Calculated volume per atom and density of crystals that contain copper

We calculate the volume per atom and density of 6 crystals that contain copper with optB88-vdW, using SIESTA, and collect the values in the table below. The mean atomic mass in the table follows from the formula and is not a calculated result.

\begin{tabular}{lrrr}
\hline
crystal & volume per atom (Å³) & density (g/cm³) & mean atomic mass (u) \\
\hline
Cu7Ag (P-6m2) & 12.697 & 9.04 & 69.09 \\
CuAg (Pmma) & 14.968 & 9.51 & 85.71 \\
CdCuSn2O4 (P4mm) & 16.759 & 5.91 & 59.67 \\
BaCu2O2 (I4\_1/amd) & 16.817 & 5.85 & 59.28 \\
CuBiCl4 (C2/m) & 24.612 & 4.66 & 69.05 \\
InCuSe2 (P-4m2) & 26.141 & 5.34 & 84.08 \\
\hline
\end{tabular}

Cu7Ag marks the lower end of the volume per atom values with 12.697 Å³, and InCuSe2 the upper end with 26.141 Å³. Crystals with a larger volume per atom mostly have a lower density. Counter to this tendency, the density of CuAg (9.51 g/cm³) is higher than that of Cu7Ag (9.04 g/cm³), even though the volume per atom of CuAg is larger (14.968 Å³ vs 12.697 Å³). The larger volume per atom of CuAg would on its own lower the density, but the mean atomic mass of CuAg, 85.71 u, exceeds that of Cu7Ag, 69.09 u, by enough to make CuAg the denser crystal.